### Results for selenium-doped crystals: change in volume per atom, substitution energy and distance to the site's neighbours

Values of change in volume per atom, substitution energy and distance to the site's neighbours were calculated for 7 selenium-doped crystals using PET-OMat-S in UPET and are tabulated here.

| crystal | crystal structure | defect | change in volume (%) | substitution energy (eV) | mean distance to neighbours (Å) |
|---|---|---|---|---|---|
| AlIn3BiAs3 | Amm2 | Se-doped, cell of 32 atoms | -1.6 | -1.7 | 2.726 |
| In3SbP2 | P3m1 | Se-doped, cell of 24 atoms | -1.0 | -1.0 | 2.777 |
| Al3Ga3SbAs5 | P3m1 | Se-doped, cell of 36 atoms | 0.7 | -0.1 | 2.613 |
| S | P3_121 | Se-doped, cell of 27 atoms | 0.7 | 0.1 | 2.234 |
| ScIn3S6 | R3 | Se-doped, cell of 30 atoms | 0.9 | 0.2 | 2.743 |
| ZnAg2SiS4 | Pc | Se-doped, cell of 32 atoms | 0.9 | 0.3 | 2.534 |
| Ti2InN | P6_3/mmc | Se-doped, cell of 32 atoms | 4.8 | 3.7 | 2.385 |

Across the table, Se-doped Ti2InN is at the top end of the substitution energy range with 3.7 eV, and Se-doped AlIn3BiAs3 is at the bottom end with -1.7 eV. In general, a larger change in volume per atom goes with a higher substitution energy in this table.

The energies refer to neutral defects and to exchange of atoms with the pure elements.